### Effective electron mass, minimum optical phonon frequency and maximum zone-centre phonon frequency without LO shift in a set of crystals that contain oxygen

For 8 crystals that contain oxygen, I computed the effective electron mass, minimum optical phonon frequency and maximum zone-centre phonon frequency without LO shift with VASP 6.6.1 at the r2SCAN level, and the results are collected in the following table.

```
crystal	structure	electron mass (mₑ)	min. optical phonon at Γ (cm⁻¹)	max. phonon at Γ, no LO shift (cm⁻¹)
WO3	P6/mmm	0.280	-281.52	988.9
Mg2SiO4	P-3m1	0.419	155.37	986.0
SiSb2O7	P6_3/m	0.445	45.65	1023.9
Sr2SiO4	I4/mmm	0.541	149.74	621.5
AlCuO2	R-3m	0.717	160.07	777.5
La4TeSO4	Cmmm	0.746	47.70	537.9
ZrO2	fluorite	0.854	244.36	574.5
VBO3	R-3c	4.197	250.58	1193.2
```

At 4.197 mₑ, the effective electron mass of VBO3 is the largest in the set. The smallest effective electron mass belongs to WO3, with 0.280 mₑ. A larger effective electron mass usually goes together with a higher minimum optical phonon frequency in this table. La4TeSO4 does not fit this tendency: its effective electron mass is larger than that of Mg2SiO4 (0.746 mₑ against 0.419 mₑ), yet its minimum optical phonon frequency is lower (47.70 cm⁻¹ against 155.37 cm⁻¹). The phonon frequencies are tabulated below. By the usual convention, a negative value marks an imaginary frequency, which indicates that the structure is not stable in this arrangement.